# Point defects in crystals that contain aluminium, gap between filled and empty levels and defect formation energy

Calculated gap between filled and empty levels and defect formation energy of 16 point defects in crystals that contain aluminium are given below. Method: PBE. Program: SIESTA.

\begin{tabular}{lrrrr}
\hline
crystal & crystal structure & defect & gap between filled and empty levels (eV) & defect formation energy (eV) \\
\hline
AlGa3InSb5 & Imm2 & Al-on-Sb antisite (site 5 of 5), cell of 30 atoms & 0.00 & 1.570 \\
AlGaIn2O6 & R3 & Li interstitial, cell of 41 atoms & 0.00 & 0.431 \\
AlGa4As5 & R3m & Ga vacancy (site 1 of 4), cell of 29 atoms & 0.00 & 3.127 \\
AlBAs2 & P-4m2 & As vacancy, cell of 31 atoms & 0.00 & 2.562 \\
Al2Ga3P3N2 & R3m & Ga-on-Al antisite (next to 1 N), cell of 30 atoms & 0.00 & 0.816 \\
Al2CuAgO4 & P-6m2 & Ag vacancy, cell of 31 atoms & 0.00 & 0.851 \\
AlGa5N6 & P31m & Al interstitial, cell of 37 atoms & 0.00 & 7.052 \\
Al2Ga2InSb5 & R3m & In-on-Al antisite (site 1 of 2), cell of 30 atoms & 0.00 & 0.189 \\
AlInSbAs & R3m & Al-on-In antisite, cell of 28 atoms & 0.03 & -0.312 \\
AlIn3P3N & Amm2 & In vacancy (next to 1 N), cell of 31 atoms & 0.03 & 3.833 \\
AlBN2 & Cm & B interstitial, cell of 33 atoms & 0.26 & 3.550 \\
AlGa2As2P & Imm2 & Ga-on-Al antisite, cell of 30 atoms & 1.11 & 0.352 \\
Al3GaIn2N6 & Cm & Ga-on-Al antisite (site 3 of 3), cell of 36 atoms & 1.57 & 1.806 \\
ScAlGa2N4 & P3m1 & Ga-on-Sc antisite, cell of 32 atoms & 2.26 & 2.352 \\
GaAlN2 & P3m1 & Ga-on-Al antisite (site 1 of 3), cell of 48 atoms & 2.53 & 1.873 \\
LaYAl2O6 & Imm2 & Y-on-La antisite, cell of 60 atoms & 4.20 & -0.029 \\
\hline
\end{tabular}

Of the crystals listed, the Al interstitial in AlGa5N6 has the highest defect formation energy and the Al-on-In antisite in AlInSbAs the lowest. The data show no clear dependence of defect formation energy on gap between filled and empty levels. Crystals that contain nitrogen (7 of them) average 3.040 eV in defect formation energy. The remaining crystals average 0.971 eV.

Defect energies are for neutral defects, with atoms exchanged with the pure elements.